**Computed mean nearest-neighbour distance and formation energy of crystals that contain molybdenum**

The table covers 10 crystals that contain molybdenum. Their mean nearest-neighbour distance and formation energy were not measured but calculated, using SevenNet-l3i5+D3(BJ) as implemented in SevenNet.

| crystal | mean nearest-neighbour distance (Å) | formation energy (eV/atom) |
|---|---|---|
| WMoSe2S2 (Cm) | 2.452 | -0.81 |
| WMo2Se3S3 (Cm) | 2.447 | -0.82 |
| WMo3Te2Se6 (Pm) | 2.564 | -0.54 |
| WMoSe2S2 (Pm) | 2.449 | -0.80 |
| MoTeS (R3m) | 2.526 | -0.57 |
| WMoS4 (Pmmn) | 2.403 | -0.99 |
| MoTeSe (P-6m2) | 2.627 | -0.48 |
| MoSeS (P6_3mc) | 2.450 | -0.84 |
| Mo4TeSe6S (Pm) | 2.515 | -0.67 |
| WMoSe2S2 (P-6m2) | 2.473 | -0.79 |

A larger mean nearest-neighbour distance tended to go with a higher formation energy in this table. An example that did not follow was WMoSe2S2 (Cm) against WMoSe2S2 (Pm). The mean nearest-neighbour distance was 2.452 Å for WMoSe2S2 (Cm) and 2.449 Å for WMoSe2S2 (Pm), yet the formation energy of WMoSe2S2 (Cm) (-0.81 eV/atom) was lower than that of WMoSe2S2 (Pm) (-0.80 eV/atom). The mean nearest-neighbour distance was largest for MoTeSe and smallest for WMoS4, with values of 2.627 Å and 2.403 Å.